The following table gives calculated values of surface energy and band gap for 15 films with (11-20) faces that contain oxygen. The calculations were carried out in SIESTA at the PBEsol level.

| crystal | crystal structure | film | surface energy (J/m²) | band gap (eV) |
|---|---|---|---|---|
| LiCoSeO(11-20) | R3m | 6.3 Å | 0.84 | 0.000 |
| InCuO2(11-20) | P3m1 | 5.2 Å | 0.86 | 0.000 |
| TaAgO3(11-20) | R-3c | 5.5 Å | 0.90 | 2.327 |
| ZnCdO2(11-20) | R3m | 5.0 Å | 1.03 | 1.203 |
| LaYO3(11-20) | P3m1 | 7.6 Å | 1.26 | 3.377 |
| MgZn3O4(11-20) | R3m | 6.5 Å | 1.33 | 1.898 |
| GaInO3(11-20) | R3c | 7.9 Å | 1.34 | 1.385 |
| LaCoO3(11-20) | R-3c | 8.1 Å | 1.44 | 0.000 |
| MgAlInO4(11-20) | R3m | 4.9 Å | 1.46 | 1.715 |
| AlInO3(11-20) | R3c | 7.7 Å | 1.51 | 1.775 |
| AlAgO2(11-20) | P6_3/mmc | 7.2 Å | 1.61 | 1.525 |
| TiAlO3(11-20) | R3c | 9.9 Å | 1.72 | 0.000 |
| CoPdO2(11-20) | R-3m | 7.0 Å | 1.76 | 0.000 |
| Al3GaO6(11-20) | R-3 | 9.7 Å | 1.92 | 3.077 |
| ZrHfCO(11-20) | R3m | 6.5 Å | 3.02 | 0.000 |

Although the surface energy is almost identical for LaCoO3(11-20) (1.44 J/m²) and MgAlInO4(11-20) (1.46 J/m²), their band gap differs markedly, at 0.000 eV against 1.715 eV. Comparing the surface energy with the band gap, we find no consistent pattern in these data. The 3 crystals that contain cobalt have a mean band gap of 0.000 eV, while the remaining crystals average 1.523 eV.